# Calculated shear modulus, density and Debye temperature for crystals that contain chromium

This section reports calculated shear modulus, density and Debye temperature for 9 crystals that contain chromium. All values come from SevenNet-l3i5 calculations carried out in SevenNet 0.13.0.

```
crystal     structure  shear modulus (GPa)  density (g/cm³)  elastic Debye temperature (K)
CrMoN2             Cm                136.3            7.851                            659
NbCrWN3           R32                 86.9           10.253                            452
LaCr2B6          Immm                134.1            5.929                            740
CrMoC2           Pmm2                169.5            7.530                            747
Hf4Cr2C3N3         Pm                 72.6           10.902                            384
Cr2Mo2C3         C2/m                 66.8            7.210                            455
Cr3NiPb4        P-3m1                 16.7            9.396                            157
CrCo2Se4         C2/m                 40.0            6.599                            315
Na2CrO2          Immm                 27.4            3.094                            411
```

The highest density in the table belongs to Hf4Cr2C3N3 (10.902 g/cm³). The lowest density belongs to Na2CrO2 (3.094 g/cm³). The density and the Debye temperature do not appear to be related in any consistent way here. Averaged over the 3 crystals that contain nitrogen, the density is 9.669 g/cm³. For the remaining crystals the average is 6.626 g/cm³.